**Calculated densities of states near the Fermi level for crystals that contain niobium**

Here are 19 crystals that contain niobium with their densities of states near the Fermi level. These values come from revPBE calculations run in SIESTA. Before these calculations, the structures had been relaxed with a different method, PBEsol. Unlike the other columns, the mean atomic mass is simply worked out from the formula.

```
crystal,DOS within 0.2 eV of the Fermi level (states/eV per atom),mean atomic mass (u)
Nb2VN3 (Immm),0.55,46
TiNb3N4 (R-3m),0.47,48
Ba2TiNbO6 (P4/mmm),0.22,51
ZrNb2C3 (P-3m1),0.31,52
HfNbO4 (P-4m2),0.65,56
Ta2NbV2C5 (Immm),0.44,62
Nb2RuWC4 (Pmm2),0.41,65
TiNbPb2O6 (Amm2),0.27,65
Nb2N (P-31m),0.39,67
NbCo2 (cubic Laves),1.56,70
HfNbCN (R3m),0.31,74
TaNb2WC4 (Pmm2),0.63,75
Ta2NbMoC4 (C2/m),0.31,75
NbWC2 (Pmm2),0.61,75
Hf2NbN3 (Immm),0.30,82
Ta2NbN3 (P-6),0.10,83
Nb6InPb (Pm-3),1.51,110
Nb2WMo2 (C2/m),0.53,112
NbIr6W (P-6m2),0.45,179
```

Sorting by mean atomic mass doesn't put the density of states near the Fermi level values in any recognisable order for this table. Compare Nb6InPb and Nb2WMo2. Their mean atomic mass is almost equal, 110 u and 112 u, while the density of states near the Fermi level is 1.51 states/eV per atom for Nb6InPb and 0.53 states/eV per atom for Nb2WMo2.